## Computed values for crystals that contain lead: longitudinal speed of sound, Debye temperature, density and shear modulus

For 8 crystals that contain lead I ran PET-MAD-S 1.6 calculations in UPET. The table shows the resulting longitudinal speed of sound, Debye temperature, density and shear modulus.

```
crystal,structure,longitudinal speed of sound (km/s),elastic Debye temperature (K),density (g/cm³),shear modulus (GPa)
PbTiO3,cubic perovskite,6.07,491.8,8.265,97
MgPbS2,P4/mmm,4.54,294.5,5.357,34
Cd2PbSe3,P-3m1,3.58,216.4,7.415,27
PtPb3TeSe3,P4/mmm,3.13,187.9,8.915,26
WMoPb2O8,I-4,3.68,236.6,7.614,23
SnPb3Te2Se2,R3m,3.01,173.0,7.519,21
CsPbCl2F,Cmmm,2.90,168.2,4.581,12
CsPbIBr2,Pmn2_1,2.10,107.2,5.048,6
```

I get the highest longitudinal speed of sound for PbTiO3, 6.07 km/s, and the lowest longitudinal speed of sound for CsPbIBr2, 2.10 km/s. Every crystal keeps its place whether I rank them by Debye temperature or by longitudinal speed of sound.